Below are the mean nearest-neighbour distance and maximum atomic spin moment of 10 crystals that contain iron. Each value was computed with PBEsol in GPAW.

| crystal | structure | mean nearest-neighbour distance (Å) | max. spin moment of an atom (μB) |
|---|---|---|---|
| Fe2Co3Pt3 | P-4m2 | 2.5745 | 2.91 |
| Fe3Pb | Fm-3m | 2.6175 | 2.59 |
| FeCoB | Ima2 | 2.1106 | 1.95 |
| FeCuPt2 | Pmmm | 2.6352 | 3.07 |
| FeCu6GeS8 | F-43m | 2.2255 | 2.49 |
| FeCoAuPd | Pmmm | 2.6732 | 2.97 |
| Fe3Co4Pt | Cmmm | 2.4315 | 2.74 |
| FeAg3 | Pmm2 | 2.7333 | 2.86 |
| Fe3Co4Pd4Pt | Pmm2 | 2.5884 | 2.93 |
| Fe5B2P | I4/mcm | 2.0810 | 1.75 |

There is a general tendency for the mean nearest-neighbour distance to be larger where the maximum atomic spin moment is larger. The tendency does not hold for Fe2Co3Pt3 and Fe3Pb. The maximum atomic spin moment of Fe2Co3Pt3, 2.91 μB, is larger than that of Fe3Pb, 2.59 μB, but its mean nearest-neighbour distance, 2.5745 Å, is smaller than the 2.6175 Å of Fe3Pb.